We calculated the distance to the site's neighbours, change in volume per atom and density of states near the Fermi level of 20 point defects in crystals that contain ruthenium with PBE in the unnamed code. The table reports the results.

\begin{tabular}{lrrrrr}
\hline
crystal & crystal structure & defect & mean distance to neighbours (Å) & change in volume (\%) & DOS within 0.4 eV of the Fermi level (states/eV per atom) \\
\hline
LaRu3Si2 & P6/mmm & 8.33\% Ga & 2.56 & 0.3 & 0.8 \\
MgRuSn4 & I4/mcm & Ag-doped, cell of 24 atoms & 2.99 & -0.4 & 0.2 \\
Hf3Ru2 & P6\_3/m & Fe-doped, cell of 30 atoms & 2.22 & -1.1 & 0.8 \\
TiRuO4 & Cmmm & 25\% N & 2.06 & 5.3 & 0.3 \\
Al2CoRu & Heusler & Zn-doped, cell of 32 atoms & 2.61 & 0.4 & 0.4 \\
RhRu5 & Pmm2 & 5\% Pt & 2.71 & 0.5 & 0.9 \\
Ta3Ru5B2 & P4/mbm & Ti-doped, cell of 40 atoms & 2.62 & -0.6 & 0.2 \\
PtRu5 & P-6m2 & Ag-doped, +1.5\% biaxial strain in the (0001) plane, cell of 24 atoms & 2.75 & 0.6 & 1.1 \\
Al2NiRu & Heusler & Pt-doped, cell of 32 atoms & 2.61 & 1.1 & 0.4 \\
PtRu11 & Pmm2 & 4.55\% Fe & 2.69 & -0.6 & 0.9 \\
RhRu3 & P-6m2 & 3.7\% Au, −0.5\% biaxial strain in the (0001) plane & 2.72 & 0.4 & 1.0 \\
Co3RuSi4 & R3 & 12.5\% Bi & 2.77 & 8.2 & 0.5 \\
Au4Ru & R-3m & 14.3\% Pt, +1.5\% biaxial strain in the (0001) plane & 2.93 & 0.2 & 0.6 \\
Co2Ni2Ru & R-3m & 12.5\% Mn & 2.57 & 0.7 & 1.3 \\
Al7Ni6Ru & P4/mmm & 16.7\% Fe & 2.66 & -0.4 & 0.5 \\
AlGa5Ru6 & Pmmm & 8.33\% Cu & 2.66 & -0.1 & 0.7 \\
VRuN & I-4m2 & O-doped, cell of 30 atoms & 2.14 & 0.3 & 0.8 \\
Co4RuSi10 & Immm & Fe-doped, cell of 30 atoms & 2.34 & 0.1 & 0.4 \\
LuRuB4 & Pbam & 3.12\% C & 1.74 & -0.4 & 0.2 \\
Ba2TiRuO6 & P4/mmm & Nb-doped, cell of 40 atoms & 2.00 & 1.3 & 0.3 \\
\hline
\end{tabular}

In these data, the density of states near the Fermi level and the change in volume per atom appear unrelated. Of all crystals in the table, Co3RuSi4 with 12.5% Bi has the largest change in volume per atom, at 8.2 %. The smallest change in volume per atom belongs to Fe-doped Hf3Ru2, at −1.1 %.